# Maximum atomic spin moment, degree of spin polarisation near the Fermi level and density of states near the Fermi level for crystals that contain palladium

Below are the maximum atomic spin moment, degree of spin polarisation near the Fermi level and density of states near the Fermi level of 10 crystals that contain palladium. These were computed, not measured. We used r2SCAN+rVV10 as run in VASP 6.6.1. Before these calculations, the structures were relaxed with PBEsol.

```
crystal      structure  max. spin moment of an atom (μB)  degree of spin polarisation (%)  DOS within 0.2 eV of the Fermi level (states/eV per atom)
MnPd2Sb        Heusler                             4.182                              6.6                                                        0.3
FePdB2            Imma                             1.300                             42.7                                                        0.4
AlFe4Pd2Bi         R3m                             3.070                             20.4                                                        0.4
Co3Pd3Si2Ge        P-6                             1.192                             61.6                                                        0.4
CoAgPdSn            Pm                             1.802                             26.6                                                        0.5
MnPdSi           P-62m                             3.030                             58.8                                                        0.5
Mn4AlPd2Bi          Cm                             3.843                             45.3                                                        0.6
NiPdPt            P3m1                             1.094                             57.5                                                        0.8
CoNiPd2           Pmm2                             2.135                             69.8                                                        0.8
FePd         NiAs type                             3.097                             72.5                                                        0.9
```

- The degree of spin polarisation near the Fermi level ranged from 6.6 % for MnPd2Sb to 72.5 % for FePd.
- Degree of spin polarisation near the Fermi level and density of states near the Fermi level tended to rise together. A higher degree of spin polarisation near the Fermi level usually came with a higher density of states near the Fermi level.
- An exception appeared with Co3Pd3Si2Ge. Its degree of spin polarisation near the Fermi level of 61.6 % exceeded the 45.3 % of Mn4AlPd2Bi. Its density of states near the Fermi level of 0.4 states/eV per atom was nonetheless lower than that of Mn4AlPd2Bi, which was 0.6 states/eV per atom.